Comparing effective hole mass and effective electron mass across crystals that contain tellurium

To get a feel for how such data can be read, we start from a table of 13 crystals that contain tellurium. Their effective hole mass and effective electron mass were calculated with TASK in GPAW. Before these calculations, the crystal structures had already been relaxed with a different method, PBEsol. The values of mean atomic mass are not outcomes of the calculations but follow from the formula of each crystal.

| crystal | structure | mean atomic mass (u) | hole mass (mₑ) | electron mass (mₑ) |
|---|---|---|---|---|
| ZnCd3Te4 | Cm | 114.1 | 0.3 | 0.14 |
| MgZnCd2Te4 | Cm | 103.1 | 0.4 | 0.17 |
| Zn6Te5Se | P3m1 | 92.4 | 0.3 | 0.22 |
| MgZn2Te3 | P3m1 | 89.6 | 0.3 | 0.17 |
| TeSe5 | C2 | 87.1 | 0.2 | 0.12 |
| KLiCdTe2 | I-4m2 | 82.7 | 0.5 | 0.26 |
| Mg3ZnTe4 | Cm | 81.1 | 0.5 | 0.26 |
| Zn4TeSe3 | P-43m | 78.3 | 0.3 | 0.17 |
| ZnBe3Cd2Te3Se3 | P31m | 78.1 | 0.4 | 0.21 |
| Zn2TeS | P-4m2 | 72.6 | 0.3 | 0.23 |
| Mg5Cd2Hg3TeSeS8 | Pm | 70.6 | 0.5 | 0.28 |
| KLiMgTe2 | I-4m2 | 65.1 | 0.7 | 0.37 |
| K3TeF | Pm-3m | 52.8 | 1.0 | 0.48 |

The effective electron mass and the effective hole mass generally go up together here: where the effective electron mass is larger, the effective hole mass is usually larger too. Not every pair follows the trend, however. Zn2TeS has a larger effective electron mass than MgZnCd2Te4, with 0.23 mₑ compared with 0.17 mₑ, but its effective hole mass of 0.3 mₑ is smaller than the 0.4 mₑ of MgZnCd2Te4. Reading down the column, we find that the effective electron mass is largest for K3TeF, at 0.48 mₑ, and smallest for TeSe5, at 0.12 mₑ.